A comparison of band gaps in crystals with the wurtzite structure

Using FLEUR with LDA (VWN), the band gaps were calculated for 7 crystals with the wurtzite structure, and the results are collected in the table below. The crystal structures used here had been relaxed beforehand with a different method, PBEsol. The mean atomic mass does not come from the calculations, since it is fixed by the chemical formula.

| crystal | band gap (eV) | mean atomic mass (u) |
|---|---|---|
| GaN | 1.95 | 41.87 |
| GaSb | 0.00 | 95.74 |
| BN | 4.96 | 12.41 |
| BeSe | 3.07 | 43.99 |
| AlN | 4.20 | 20.49 |
| InN | 0.00 | 64.41 |
| GePb | 0.00 | 139.91 |

The series BN 4.96 eV, AlN 4.20 eV, GaN 1.95 eV, InN 0.00 eV changes only one element, which moves down a group of the periodic table. The band gap decreases at each step. On the whole, the band gap tends to be smaller where the mean atomic mass is higher. BeSe departs from this tendency: its mean atomic mass is higher than that of GaN (43.99 u against 41.87 u), yet its band gap is larger (3.07 eV against 1.95 eV).